The table holds calculated Poisson's ratio, bulk modulus and volume per atom. It covers 11 crystals of space group R3m. The calculations used MACE-MPA-0 in MACE.

\begin{tabular}{lrrr}
\hline
crystal & Poisson's ratio & bulk modulus (GPa) & volume per atom (Å³) \\
\hline
Al3In2As3P2 & 0.3176 & 72.48 & 24.4 \\
Ga2CdO4 & 0.3570 & 117.55 & 12.5 \\
InB6Sb5P2 & 0.3637 & 50.07 & 18.7 \\
MgSnSeC & 0.3597 & 53.82 & 22.0 \\
AgSnTeSe & 0.3465 & 48.01 & 26.1 \\
Mg2ZnCdTe4 & 0.3367 & 36.61 & 33.8 \\
CdPbTeSe & 0.3256 & 37.73 & 29.4 \\
TiVC & 0.4087 & 173.27 & 12.0 \\
Si7GeSnC7 & 0.2752 & 156.11 & 12.3 \\
ZnHgTeSe & 0.3232 & 41.14 & 30.2 \\
YSc2Al2Sb5 & 0.2808 & 55.64 & 25.7 \\
\hline
\end{tabular}

The bulk modulus ranges from 36.61 GPa for Mg2ZnCdTe4 to 173.27 GPa for TiVC. In most cases a larger volume per atom goes with a lower bulk modulus. This is a tendency, not a law.

Compare Al3In2As3P2 and InB6Sb5P2. The volume per atom of Al3In2As3P2 is larger: 24.4 Å³ against 18.7 Å³. But its bulk modulus is higher: 72.48 GPa against 50.07 GPa. The mean bulk modulus is 127.73 GPa for the 3 crystals that contain carbon, and 57.40 GPa for the rest.